For 8 films that contain oxygen, the electron affinity and minimum direct gap were calculated with vdW-DF-cx using SIESTA, and the results are given below.

```
crystal           crystal structure    film  electron affinity (eV)  minimum direct gap (eV)
KCaCO3F(11-20)                P-6m2  12.9 Å                   1.338                      4.4
MgO(001)                  rock salt  12.6 Å                   1.176                      3.9
HfO2(100)                  P4_2/nmc   7.1 Å                   2.093                      3.8
GeO2(100)                  P4_32_12   5.0 Å                   5.206                      3.2
Li2O(311)              antifluorite  12.6 Å                   1.374                      2.9
ZnO(001)                  rock salt  10.7 Å                   3.898                      2.4
Al2CuAgO4(11-20)              P-6m2   5.8 Å                   3.797                      1.2
SnO2(001)                    rutile   4.8 Å                   5.964                      0.4
```

The calculated minimum direct gap was largest for KCaCO3F(11-20) (4.4 eV) and smallest for SnO2(001) (0.4 eV). Electron affinity and minimum direct gap tended to move in opposite directions: where the electron affinity was larger, the minimum direct gap was mostly smaller. Against this tendency, the minimum direct gap of GeO2(100) (3.2 eV) was larger than that of Al2CuAgO4(11-20) (1.2 eV), even though its electron affinity was larger (5.206 eV against 3.797 eV).